For 12 crystals of space group P321 that contain oxygen, the table gives the formation energy and mean nearest-neighbour distance as we calculate them with MACE-MPA-0, using MACE 0.3.16. We add the mean atomic mass from the formula. It is not a result of the calculations.

<table>
<tr><th>crystal</th><th>formation energy (eV/atom)</th><th>mean atomic mass (u)</th><th>mean nearest-neighbour distance (Å)</th></tr>
<tr><td>HfSiO4</td><td>-3.1435</td><td>45</td><td>1.76</td></tr>
<tr><td>ZrSiO4</td><td>-3.0523</td><td>31</td><td>1.77</td></tr>
<tr><td>ZrTiSi2O8</td><td>-3.0522</td><td>27</td><td>1.72</td></tr>
<tr><td>TiSiO4</td><td>-3.0475</td><td>23</td><td>1.71</td></tr>
<tr><td>HfGeO4</td><td>-2.5764</td><td>53</td><td>1.84</td></tr>
<tr><td>Ba3Zn3P2TeO14</td><td>-2.3709</td><td>44</td><td>1.86</td></tr>
<tr><td>SiGeO4</td><td>-2.3699</td><td>27</td><td>1.67</td></tr>
<tr><td>SnSiO4</td><td>-2.1866</td><td>35</td><td>1.76</td></tr>
<tr><td>Ba3Zn3As2TeO14</td><td>-2.0224</td><td>48</td><td>1.94</td></tr>
<tr><td>SiCO4</td><td>-1.7883</td><td>17</td><td>1.48</td></tr>
<tr><td>GeSnO4</td><td>-1.5909</td><td>43</td><td>1.83</td></tr>
<tr><td>SnCO4</td><td>-0.8731</td><td>32</td><td>1.62</td></tr>
</table>

- For these crystals, the formation energy tells us little about the mean nearest-neighbour distance: the two show no clear relation.
- We split the table into the 3 crystals that contain tin and the others. The mean formation energy is -1.5502 eV/atom for the first group and -2.6026 eV/atom for the second.
- HfSiO4 gives the lowest formation energy we find in this table, -3.1435 eV/atom, while SnCO4 gives the highest formation energy, -0.8731 eV/atom.
- With one element moving down its group, the formation energy falls each time, as the series TiSiO4 -3.0475 eV/atom, ZrSiO4 -3.0523 eV/atom, HfSiO4 -3.1435 eV/atom shows.